### Defect formation energy and outward shift of the neighbours for a set of point defects in crystals that contain oxygen

The table lists 8 point defects in crystals that contain oxygen with their defect formation energy and outward shift of the neighbours. We calculate all values with PBE in the unnamed code.

```
crystal    crystal structure                                      defect  defect formation energy (eV)  mean outward shift of neighbours (Å)
Rh2O3                   R-3c                 O vacancy, cell of 39 atoms                          1.54                                −0.081
InHO2                 Pmn2_1                 H vacancy, cell of 31 atoms                          2.79                                −0.009
Ba2AlSbO6             P4/mmm  O vacancy (next to 2 Sb), cell of 29 atoms                          3.18                                −0.056
ZrTiPb2O6               I4mm  O vacancy (next to 1 Ti), cell of 29 atoms                          5.10                                 0.150
ZnO                 wurtzite                Zn vacancy, cell of 35 atoms                          5.25                                 0.216
MgZn4CdO6                 Cm  Zn vacancy (site 3 of 4), cell of 35 atoms                          5.39                                 0.255
ZrHfTi2O8               Pmm2   O vacancy (site 5 of 8), cell of 23 atoms                          6.12                                 0.037
ZnSiO3                  C2/m         Zn-on-Si antisite, cell of 30 atoms                          7.38                                 0.237
```

The outward shift of the neighbours and the defect formation energy tend to rise together. A larger outward shift of the neighbours usually goes with a higher defect formation energy. An exception is the Zn vacancy in ZnO against the O vacancy in ZrHfTi2O8: the Zn vacancy in ZnO has the larger outward shift of the neighbours of the two (0.216 Å against 0.037 Å), yet its defect formation energy of 5.25 eV is lower than that of the O vacancy in ZrHfTi2O8 (6.12 eV). The mean defect formation energy is 6.01 eV for the 3 crystals that contain zinc and 3.75 eV for all others. At the top of the defect formation energy scale stands the Zn-on-Si antisite in ZnSiO3, with 7.38 eV. At the bottom stands the O vacancy in Rh2O3, with 1.54 eV.

The defects are neutral. Their energies are for atoms exchanged with the pure elements.